### A table of volume per atom, minimum direct gap and formation energy for crystals that contain gallium

In this section we turn to 9 crystals that contain gallium, whose volume per atom, minimum direct gap and formation energy were calculated with r2SCAN+D3(BJ) using VASP and are set out in the table below.

| crystal | volume per atom (Å³) | minimum direct gap (eV) | formation energy (eV/atom) |
|---|---|---|---|
| Ga3InS4 (P3m1) | 22.6 | 1.829 | -0.78 |
| GaSe (P6_3mc) | 24.5 | 1.432 | -0.68 |
| Ga3InSe3S (P3m1) | 24.9 | 1.120 | -0.67 |
| Al2Ga6TeSe7 (P3m1) | 25.3 | 1.049 | -0.67 |
| Al4GaAs3P2 (I-4m2) | 21.6 | 1.867 | -0.60 |
| Ga6Te2Se3S (Cm) | 26.4 | 1.208 | -0.59 |
| GaB3PN3 (Pmm2) | 11.7 | 1.881 | -0.46 |
| Al4GaSb2As3 (I-4m2) | 24.9 | 1.042 | -0.41 |
| GaSbTeSe2 (R3m) | 26.4 | 0.674 | -0.29 |

Averaged over the 5 crystals that contain selenium, the volume per atom comes to 25.5 Å³, compared with 20.2 Å³ for the remainder. The volume per atom and the minimum direct gap tend to run in opposite directions: where the volume per atom is larger, the minimum direct gap is mostly smaller. The tendency does not hold everywhere. Compared with Al4GaSb2As3, Ga6Te2Se3S has the larger volume per atom (26.4 Å³ against 24.9 Å³) but a minimum direct gap that is larger, 1.208 eV against 1.042 eV.